Calculated distance to the site's neighbours and maximum gap near the Fermi level for point defects in crystals that contain mercury

For 18 point defects in crystals that contain mercury, we calculated the distance to the site's neighbours and maximum gap near the Fermi level with r2SCAN, using VASP 6.6.1, and collect the results here.

```
crystal      crystal structure                      defect  mean distance to neighbours (Å)  max. gap near the Fermi level (eV)
Cd4Hg2Se5S                P3m1  Te-doped, cell of 36 atoms                           2.7991                                 0.2
MgHgTeSe                  P3m1                    11.1% Al                           2.5865                                 0.2
CdHgS2                   P-4m2  Au-doped, cell of 32 atoms                           2.4679                                 0.3
HgTe               zinc blende                    6.25% Sb                           2.9991                                 0.3
Zn3HgTe4                  P3m1                    16.7% Al                           2.6764                                 0.3
ZnCd2Hg2Te5                R3m                    6.67% Sb                           2.6655                                 0.4
Cd2HgSeS2                 P3m1  Mn-doped, cell of 24 atoms                           2.4790                                 0.4
ZnHgSeS                   P3m1  Cu-doped, cell of 36 atoms                           2.3913                                 0.5
CdHg2Te3                  Imm2  Bi-doped, cell of 30 atoms                           3.0472                                 0.5
HgZnTe2                 P6_3mc                     6.25% P                           2.3882                                 0.5
Zn2HgS3                   P3m1  Se-doped, cell of 36 atoms                           2.5710                                 0.6
MgHgSe2                 P6_3mc  Te-doped, cell of 32 atoms                           2.7562                                 0.6
HgS                     P3_221  As-doped, cell of 24 atoms                           2.5000                                 0.7
Cd2HgS3                  I-4m2  Cl-doped, cell of 30 atoms                           2.7919                                 0.8
K4HgP2                    R-3m  Ba-doped, cell of 28 atoms                           3.6815                                 1.3
Cd2HgF6                  P-3m1  Cu-doped, cell of 36 atoms                           2.2869                                 1.4
Al2Hg3S6                    R3  Mg-doped, cell of 33 atoms                           2.4713                                 1.5
Ga2HgS4                    I-4  In-doped, cell of 35 atoms                           2.5565                                 1.9
```

For these crystals, knowing the distance to the site's neighbours says little about the maximum gap near the Fermi level. The distance to the site's neighbours of Mn-doped Cd2HgSeS2 is 2.4790 Å and that of Mg-doped Al2Hg3S6 is 2.4713 Å, nearly equal, but the maximum gaps near the Fermi level differ clearly, 0.4 eV versus 1.5 eV.